### Films that contain titanium with their calculated surface energy and mean nearest-neighbour distance

Listed are 12 films that contain titanium and their surface energy and mean nearest-neighbour distance. The calculations used PET-OMAD-S and were carried out in UPET 0.3.1.

```
crystal           crystal structure    film  surface energy (J/m²)  mean nearest-neighbour distance (Å)
Hf2Ti2C3N(11-20)               R-3m   4.7 Å                   3.67                                 2.13
HfTiMo2C4(010)                 C2/m   4.7 Å                   3.22                                 2.09
Ti2TaW3(11-20)                 P3m1   4.5 Å                   2.66                                 2.55
TiNbAlC(11-20)                P-6m2   6.1 Å                   2.63                                 2.20
TiSi(100)                      Pnma   9.8 Å                   2.49                                 2.45
TiSi3C4(11-20)                 P3m1   6.3 Å                   2.30                                 1.83
Ti2AlMo(110)                Heusler   6.7 Å                   2.15                                 2.67
TiTaSi2(010)                  P-6m2   7.3 Å                   1.97                                 2.58
Ti2SiC(100)                  P2_1/m  14.0 Å                   1.46                                 2.18
Ti2SiGe(100)                   C2/m   4.3 Å                   1.13                                 2.59
TiAsTe(100)                    Immm   5.3 Å                   1.01                                 2.63
TiSb2(101)                   I4/mcm  10.8 Å                   0.99                                 2.79
```

Among these crystals, TiSb2(101) has the largest mean nearest-neighbour distance (2.79 Å) and TiSi3C4(11-20) the smallest mean nearest-neighbour distance (1.83 Å). In most pairs of crystals, the one with the higher surface energy has the smaller mean nearest-neighbour distance. Not every crystal fits. Ti2TaW3(11-20) has the higher surface energy (2.66 J/m², against 2.30 J/m² for TiSi3C4(11-20)) but the larger mean nearest-neighbour distance (2.55 Å, against 1.83 Å).